**Results for crystals that contain zinc: density and mean nearest-neighbour distance**

For 12 crystals that contain zinc, the density and mean nearest-neighbour distance were calculated with PET-OMat-S using UPET, and the results are collected in the table below.

\begin{tabular}{lrr}
\hline
crystal & density (g/cm³) & mean nearest-neighbour distance (Å) \\
\hline
Mg14ZnGa (Amm2) & 2.27 & 3.067 \\
LaZnAuSb2 (P3m1) & 7.52 & 2.811 \\
ZnAlPd5Pt (P4/mmm) & 11.39 & 2.753 \\
ZnSiSb2 (R3m) & 4.87 & 2.618 \\
ZnAl3FeNi3 (P4mm) & 6.58 & 2.479 \\
ZnHg2S3 (C2) & 6.10 & 2.380 \\
MnZnS2 (Cm) & 3.62 & 2.373 \\
Zn3P2 (P4\_2/nmc) & 4.55 & 2.367 \\
Zn4Te3O (P-43m) & 5.64 & 2.318 \\
ZnSiCl6 (R-3) & 2.95 & 2.279 \\
MnZn3Cd2O6 (P3m1) & 5.58 & 2.042 \\
ZnCo3C (Pm-3m) & 8.12 & 2.020 \\
\hline
\end{tabular}

The mean nearest-neighbour distance does not appear to follow the density in any consistent way here. Of the crystals listed, Mg14ZnGa has the largest mean nearest-neighbour distance (3.067 Å) and ZnCo3C the smallest (2.020 Å).